Crystals that contain lanthanum: computed formation energy, band gap and effective hole mass

For 6 crystals that contain lanthanum, the formation energy, band gap and effective hole mass were computed with PBE in Quantum ESPRESSO 7.5. The table shows them. The mean atomic mass column comes from the formula, not from the calculations.

```
crystal	structure	formation energy (eV/atom)	band gap (eV)	mean atomic mass (u)	hole mass (mₑ)
La2PbO4	Cmcm	-2.63	2.7	78.43	1.19
LaInO3	Pnma	-2.47	2.7	60.35	1.10
LaYTa2O8	P1	-3.12	3.0	59.81	2.14
LaBeSbO	P4/nmm	-1.67	0.5	71.42	0.28
LaZrTaO6	P312	-3.24	4.1	56.34	2.08
LaTaSi2O8	I-4	-2.79	3.1	42.00	1.27
```

Of the crystals in the table, LaZrTaO6 has the largest band gap, 4.1 eV, and LaBeSbO the smallest band gap, 0.5 eV. Crystals with a higher formation energy mostly have a smaller band gap, though not without exceptions. Not every pair follows the tendency. LaTaSi2O8 has a higher formation energy than LaYTa2O8 (-2.79 eV/atom against -3.12 eV/atom), yet its band gap of 3.1 eV is larger than the 3.0 eV of LaYTa2O8. With PBE, calculated band gaps usually come out smaller than measured ones.